## Crystals that contain chlorine: Poisson's ratio, longitudinal speed of sound and shear modulus

The table gives calculated values for 11 crystals that contain chlorine. It shows the Poisson's ratio, longitudinal speed of sound and shear modulus. We used PET-OMat-S in UPET for all of them.

| crystal | Poisson's ratio | longitudinal speed of sound (km/s) | shear modulus (GPa) |
|---|---|---|---|
| NaLi3Cl4 (Pm-3m) | 0.2401 | 5.162 | 19 |
| Cu6HS2Cl (C2) | 0.4045 | 4.320 | 17 |
| YClO (P4/nmm) | 0.3162 | 4.963 | 30 |
| Zr2NCl (P-6m2) | 0.2156 | 5.942 | 80 |
| CsCaCl3 (cubic perovskite) | 0.2651 | 3.835 | 13 |
| BaHfPCl (R3m) | 0.2954 | 3.268 | 19 |
| Rb2Sn4Br5Cl5 (Cm) | 0.2612 | 1.749 | 4 |
| CsRbSnCl6 (F-43m) | 0.2739 | 2.218 | 5 |
| Rb2Ge2I3Cl3 (Pmmm) | 0.2876 | 3.101 | 11 |
| LiAg3Cl4 (P-43m) | 0.4209 | 2.974 | 5 |
| Fe2NCl (P3m1) | 0.2875 | 4.771 | 34 |

The shear modulus and the longitudinal speed of sound tend to rise together. A crystal with a higher shear modulus usually has a higher longitudinal speed of sound too. Fe2NCl does not fit the trend when compared with NaLi3Cl4. It has the higher shear modulus of the two (34 GPa and 19 GPa). However, its longitudinal speed of sound is lower (4.771 km/s and 5.162 km/s). In the table, the longitudinal speed of sound ranges from 1.749 km/s for Rb2Sn4Br5Cl5 to 5.942 km/s for Zr2NCl. So Zr2NCl has the highest longitudinal speed of sound and Rb2Sn4Br5Cl5 the lowest longitudinal speed of sound. The mean longitudinal speed of sound is 2.356 km/s for the 3 crystals that contain rubidium. It is 4.404 km/s for the other crystals. Calculations of this kind do not tell us if each crystal can be made. Some of these crystals are only known on paper.